**Calculated maximum shift of a host atom, outward shift of the neighbours and defect formation energy of yttrium vacancies**

Calculations with r2SCAN, carried out in VASP, gave the maximum shift of a host atom, outward shift of the neighbours and defect formation energy of 10 yttrium vacancies shown in the table.

```
crystal,crystal structure,defect,max. shift of a host atom (Å),mean outward shift of neighbours (Å),defect formation energy (eV)
YSe,rock salt,"Y vacancy, cell of 31 atoms",0.035,0.0,-3.58
YCuAs2,P4/nmm,"Y vacancy, cell of 31 atoms",0.163,0.0,5.09
YB2C2,P4/mbm,"Y vacancy, cell of 39 atoms",0.082,0.0,3.20
Y2PCl3,P4/mmm,"Y vacancy, cell of 23 atoms",0.109,0.1,5.82
YSc3Al2N6,P3m1,"Y vacancy, cell of 47 atoms",0.107,0.1,7.78
Y6AlGaC2,Fm-3m,"Y vacancy, cell of 29 atoms",0.144,0.1,4.04
YInO3,R32,"Y vacancy, cell of 29 atoms",0.297,0.1,14.22
YNbO4,C2/c,"Y vacancy, cell of 23 atoms",0.321,0.2,15.94
Y2TaNbO8,C2,"Y vacancy (site 2 of 2), cell of 23 atoms",0.311,0.2,15.86
Y2ScAlO6,R-3,"Y vacancy, cell of 39 atoms",0.318,0.2,12.96
```

Crystals with a higher defect formation energy generally had a larger maximum shift of a host atom, although the trend was not strict. Compared with the Y vacancy in YCuAs2, the Y vacancy in YSc3Al2N6 had a higher defect formation energy (7.78 eV against 5.09 eV) but a smaller maximum shift of a host atom (0.107 Å against 0.163 Å), contrary to the trend. Averaged over the 4 crystals that contain oxygen, the maximum shift of a host atom was 0.312 Å, whereas the average over the rest was 0.107 Å. Of the crystals in the table, the Y vacancy in YNbO4 had the largest maximum shift of a host atom (0.321 Å) and the Y vacancy in YSe the smallest maximum shift of a host atom (0.035 Å).